Maximum atomic spin moment and band gap on the k-point mesh of crystals of three elements

For this exercise I calculated the maximum atomic spin moment and band gap on the k-point mesh of 9 crystals of three elements with r2SCAN, running VASP, and collected the results in the table below. All calculations start from structures relaxed with another method, PBE+U. A gap below 0.1 eV counts as zero.

| crystal | max. spin moment of an atom (μB) | gap on the k-point mesh (eV) |
|---|---|---|
| Ca2NiF6 (Cmce) | 1.8 | 2.3 |
| Hf2NiO5 (Cmcm) | 1.7 | 2.2 |
| In2NiF8 (P2_1/c) | 1.8 | 1.9 |
| LiNi3F7 (C2/c) | 1.8 | 1.1 |
| Cr2Pb4O7 (Cmce) | 2.8 | 0.9 |
| V3CuO7 (R-3) | 0.9 | 0.0 |
| MnCr7O12 (R-3) | 4.5 | 0.0 |
| Ni2Cu2O3 (Fddd) | 1.3 | 0.0 |
| NaCr8O13 (R-3) | 2.8 | 0.0 |

No crystal in the table has a maximum atomic spin moment above that of MnCr7O12 (4.5 μB) or below that of V3CuO7 (0.9 μB). Among these crystals, knowing the maximum atomic spin moment tells me little about the band gap on the k-point mesh. I split the table into the 3 crystals that contain chromium and the remaining ones. Their mean maximum atomic spin moments are 3.4 μB and 1.6 μB.